## Crystals of space group R3m that contain phosphorus: calculated band gaps

Calculated values of band gaps are reported here for 7 crystals of space group R3m that contain phosphorus. They were obtained with GPAW at the PBEsol+D3(BJ) level. Structural relaxation had been carried out with r2SCAN before the present calculations. The mean atomic mass is fixed by the chemical formula and is therefore not a result of the calculations.

<table>
<tr><th>crystal</th><th>band gap (eV)</th><th>mean atomic mass (u)</th></tr>
<tr><td>GaBAsP</td><td>0.6</td><td>46.61</td></tr>
<tr><td>AlGaAsP</td><td>1.2</td><td>50.65</td></tr>
<tr><td>Ga2AsP</td><td>1.0</td><td>61.34</td></tr>
<tr><td>GaInAsP</td><td>0.0</td><td>72.61</td></tr>
<tr><td>In2SbP</td><td>0.0</td><td>95.59</td></tr>
<tr><td>Ag6SbPTe6</td><td>0.3</td><td>111.83</td></tr>
<tr><td>In2BiP</td><td>0.0</td><td>117.40</td></tr>
</table>

The band gap and the mean atomic mass are inversely correlated in this set: a larger band gap is mostly accompanied by a lower mean atomic mass. Ag6SbPTe6 and GaInAsP depart from this trend: Ag6SbPTe6 has the larger band gap (0.3 eV against 0.0 eV), yet its mean atomic mass is higher (111.83 u against 72.61 u). Of the crystals listed, 3 contain indium. Their band gap averages 0.0 eV, whereas the remaining crystals average 0.8 eV.